**Table of electron affinity, ionisation energy and minimum direct gap for single layers**

The table lists the electron affinity, ionisation energy and minimum direct gap of 13 single layers, as calculated with HSEsol in VASP 6.6.1. The crystal structures had been relaxed with PBE before these calculations.

| crystal | electron affinity (eV) | ionisation energy (eV) | minimum direct gap (eV) |
|---|---|---|---|
| GeSnF8 | 6.25 | 12.48 | 6.2 |
| TiSnF8 | 6.45 | 12.49 | 6.0 |
| CdF2 | 4.57 | 10.40 | 5.8 |
| PbBr2 | 4.24 | 7.77 | 4.0 |
| La2Se2S | 4.43 | 7.45 | 3.2 |
| Bi2S3 | 5.35 | 6.98 | 2.0 |
| ZrSe2 | 5.03 | 6.17 | 1.9 |
| Sc2GeTe4 | 4.27 | 5.78 | 1.8 |
| Bi2Se3 | 5.15 | 6.52 | 1.7 |
| Bi2Te3 | 4.60 | 5.91 | 1.7 |
| InCuTe2 | 3.85 | 5.37 | 1.5 |
| Bi2Sb2Te3SeS2 | 4.82 | 5.76 | 1.2 |
| SbAsTe2Se | 4.31 | 5.33 | 0.9 |

A tendency can be seen for the ionisation energy to be higher in crystals whose minimum direct gap is larger. This does not hold for every pair. Sc2GeTe4 has a larger minimum direct gap than Bi2Se3 (1.8 eV against 1.7 eV), but a lower ionisation energy (5.78 eV against 6.52 eV). The largest minimum direct gap in the table is found for GeSnF8 (6.2 eV), the smallest for SbAsTe2Se (0.9 eV).